Below are minimum direct gap, electron affinity and ionisation energy for 14 films with (11-20) faces. All values come from PBEsol+D3(BJ) calculations run in GPAW 26.7.0. All structures were taken from an earlier relaxation with PBE.

| crystal | crystal structure | film | minimum direct gap (eV) | electron affinity (eV) | ionisation energy (eV) |
|---|---|---|---|---|---|
| AlH3(11-20) | R-3c | 4.5 Å | 2.92 | 3.441 | 6.285 |
| MgZnSeS(11-20) | P3m1 | 10.1 Å | 2.36 | 3.719 | 6.078 |
| Zn2SeS(11-20) | P3m1 | 5.9 Å | 2.35 | 3.714 | 6.065 |
| LiCuCl2(11-20) | P3m1 | 3.9 Å | 2.27 | 2.094 | 4.361 |
| GaAlN2(11-20) | P3m1 | 6.3 Å | 2.19 | 3.719 | 5.914 |
| AlP(11-20) | wurtzite | 7.8 Å | 1.86 | 4.020 | 5.875 |
| GaP(11-20) | wurtzite | 9.7 Å | 1.85 | 3.876 | 5.464 |
| Cd3TeSeS(11-20) | P3m1 | 6.6 Å | 1.44 | 4.184 | 5.629 |
| ZnSiN2(11-20) | R3m | 4.6 Å | 1.42 | 4.608 | 5.614 |
| AlInAs2(11-20) | R3m | 8.4 Å | 1.21 | 4.008 | 5.211 |
| HgZnTe2(11-20) | R3m | 6.8 Å | 1.08 | 4.066 | 5.144 |
| Ca2NF(11-20) | R-3m | 7.1 Å | 1.00 | 1.956 | 2.924 |
| GaInSb2(11-20) | P3m1 | 9.1 Å | 0.98 | 3.896 | 4.822 |
| CaAl2Ge2(11-20) | P-3m1 | 8.4 Å | 0.55 | 3.525 | 3.885 |

AlH3(11-20) and CaAl2Ge2(11-20) mark the two ends of the range in minimum direct gap, with 2.92 eV and 0.55 eV. In general, the ionisation energy increases with the minimum direct gap, though not in every case. Compare LiCuCl2(11-20) and ZnSiN2(11-20). With 2.27 eV, the minimum direct gap of LiCuCl2(11-20) is larger than the 1.42 eV of ZnSiN2(11-20), yet its ionisation energy, 4.361 eV, is lower than 5.614 eV.